# Calculated lattice parameter a, elastic constant C44, phonon-limited resistivity at 300 K and longitudinal speed of sound for crystals of space group R32

The table lists lattice parameter a, elastic constant C44, phonon-limited resistivity at 300 K and longitudinal speed of sound for 9 crystals of space group R32. All values were calculated with PBEsol in the unnamed plane-wave code.

```
crystal	a (Å)	C44 (GPa)	resistivity from phonons at 300 K (μΩ cm)	longitudinal speed of sound (km/s)
Ti3W5	7.054	66.3	138.42	4.61
Al2Ru3Mo3	6.886	116.7	54.16	6.29
Nb3W5	7.216	118.3	48.55	4.92
W5Mo3	7.100	166.9	16.72	5.44
VW2N3	4.871	199.9	14.21	7.27
PtRu5	4.683	149.8	12.73	6.41
VMo2N3	4.863	190.2	12.30	9.00
InPd5	4.799	40.0	8.03	4.65
InAg5	5.013	24.1	4.70	3.78
```

For Ti3W5, the phonon-limited resistivity at 300 K is 138.42 μΩ cm. No other crystal in the table reaches this value. At the other end, InAg5 has the lowest phonon-limited resistivity at 300 K, 4.70 μΩ cm. Crystals with a larger lattice parameter a mostly have a higher phonon-limited resistivity at 300 K as well.

Compare InAg5 with PtRu5. The lattice parameter a is 5.013 Å for InAg5 and 4.683 Å for PtRu5, so it is larger for InAg5. The phonon-limited resistivity at 300 K is 4.70 μΩ cm for InAg5 and 12.73 μΩ cm for PtRu5, which is lower for InAg5. The lattice parameter a is almost equal for Ti3W5 (7.054 Å) and W5Mo3 (7.100 Å). The phonon-limited resistivity at 300 K, however, is 138.42 μΩ cm for the first and 16.72 μΩ cm for the second.